**Calculated electron affinity, surface energy, ionisation energy and minimum direct gap of films that contain antimony**

We calculated the electron affinity, surface energy, ionisation energy and minimum direct gap of 11 films that contain antimony with r2SCAN, using GPAW. The values are collected below.

| crystal | crystal structure | film | electron affinity (eV) | surface energy (J/m²) | ionisation energy (eV) | minimum direct gap (eV) |
|---|---|---|---|---|---|---|
| KSbS2(001) | C2/c | 5.8 Å | 3.311 | 0.151 | 5.0 | 1.7 |
| CaZn2Sb2(10-11) | P-3m1 | 13.6 Å | 3.406 | 0.347 | 4.0 | 0.8 |
| Ga2InSbAs2(11-20) | P3m1 | 4.3 Å | 3.666 | 0.380 | 5.4 | 1.9 |
| AlGa2Sb2As(010) | Imm2 | 8.6 Å | 3.937 | 0.608 | 4.9 | 1.1 |
| GaSb(10-10) | wurtzite | 7.6 Å | 4.001 | 0.474 | 4.8 | 0.9 |
| Ga3Sb2As(100) | I-4m2 | 8.5 Å | 4.079 | 0.583 | 4.8 | 0.7 |
| B3Sb2As(100) | Imm2 | 3.6 Å | 4.084 | 0.979 | 5.2 | 1.5 |
| AlInSbP(11-20) | R3m | 10.7 Å | 4.139 | 0.644 | 5.2 | 1.2 |
| Al4InSb4P(100) | I-4 | 9.6 Å | 4.428 | 1.014 | 5.1 | 0.7 |
| Ga2InSb3(010) | Imm2 | 6.7 Å | 4.610 | 0.548 | 4.8 | 1.0 |
| AlSb(110) | zinc blende | 6.6 Å | 4.860 | 0.688 | 5.2 | 0.7 |

Across the table the surface energy ranges from 0.151 J/m² for KSbS2(001) to 1.014 J/m² for Al4InSb4P(100). Sorting by surface energy roughly sorts by electron affinity too: a higher surface energy mostly goes with a larger electron affinity. An exception appears with B3Sb2As(100), whose surface energy of 0.979 J/m² exceeds that of Ga2InSb3(010) (0.548 J/m²). Its electron affinity, 4.084 eV, is nevertheless smaller than that of Ga2InSb3(010), 4.610 eV. Among the 4 crystals that contain aluminium, the surface energy averages 0.738 J/m². The other crystals average 0.495 J/m².